We calculate density, formation energy and lattice parameter a for 8 crystals with the cubic perovskite structure that contain oxygen with SevenNet-l3i5+D3(BJ), using SevenNet, and list them below. The calculations do not produce the mean atomic mass. The formula determines it.

```
crystal  density (g/cm³)  formation energy (eV/atom)  mean atomic mass (u)  a (Å)
MgTiO3               3.6                      -2.558                 24.03   3.82
CaTiO3               3.9                      -3.169                 27.19   3.86
SrTiO3               5.1                      -3.238                 36.70   3.92
TiSnO3               5.9                      -2.250                 42.91   3.93
BaTiO3               6.0                      -3.177                 46.64   4.01
LaAlO3               6.6                      -3.429                 42.78   3.78
KTaO3                6.9                      -2.742                 53.61   4.01
ScBiO3               7.6                      -2.133                 60.39   4.04
```

Of all entries, ScBiO3 has the largest lattice parameter a, 4.04 Å, and LaAlO3 the smallest, 3.78 Å. As a rule, where the lattice parameter a is larger, the mean atomic mass is higher too.

Compare CaTiO3 with LaAlO3: the lattice parameter a of CaTiO3 is larger at 3.86 Å (against 3.78 Å), but its mean atomic mass of 27.19 u is lower than the 42.78 u of LaAlO3. The lattice parameter a climbs through the series MgTiO3 3.82 Å, CaTiO3 3.86 Å, SrTiO3 3.92 Å, BaTiO3 4.01 Å, one group step at a time.